## Minimum direct gap, surface energy and electron affinity for a set of films that contain barium

Calculations with PBE, performed in Quantum ESPRESSO, yield the minimum direct gap, surface energy and electron affinity of the 10 films that contain barium listed below.

| crystal | crystal structure | film | minimum direct gap (eV) | surface energy (J/m²) | electron affinity (eV) |
|---|---|---|---|---|---|
| BaCd2Sb2(11-20) | P-3m1 | 9.7 Å | 0.66 | 0.4 | 3.1 |
| BaCdSbF(100) | P4/nmm | 4.6 Å | 0.68 | 0.4 | 3.0 |
| Ba3Cd2Sb4(010) | C2/m | 4.9 Å | 0.70 | 0.5 | 2.7 |
| Ba2PbO4(001) | I4/mmm | 13.4 Å | 1.48 | 0.5 | 2.6 |
| Ba4In2Te2S5(100) | P4/mbm | 8.5 Å | 2.08 | 0.4 | 2.9 |
| Ba2CaMoO6(110) | Fm-3m | 6.0 Å | 2.50 | 0.8 | 2.2 |
| Ba2HfO4(001) | I4/mmm | 20.3 Å | 2.82 | 0.5 | 0.9 |
| BaSeO4(100) | Pnma | 9.2 Å | 3.61 | 0.4 | 2.2 |
| BaCSNCl(010) | P2_1/m | 9.3 Å | 4.10 | 0.2 | 1.7 |
| BaWO4(001) | I4_1/a | 9.7 Å | 4.53 | 0.3 | 2.4 |

Of all crystals listed, BaWO4(001) has the largest minimum direct gap (4.53 eV) and BaCd2Sb2(11-20) the smallest (0.66 eV). The minimum direct gap and the electron affinity tend to move in opposite directions across the table. Of BaWO4(001) and Ba2HfO4(001), it is BaWO4(001) that has the larger minimum direct gap (4.53 eV, against 2.82 eV for Ba2HfO4(001)). Its electron affinity, however, is larger: 2.4 eV against 0.9 eV. A mean minimum direct gap of 0.68 eV is found for the 3 crystals that contain cadmium, and one of 3.02 eV for the rest.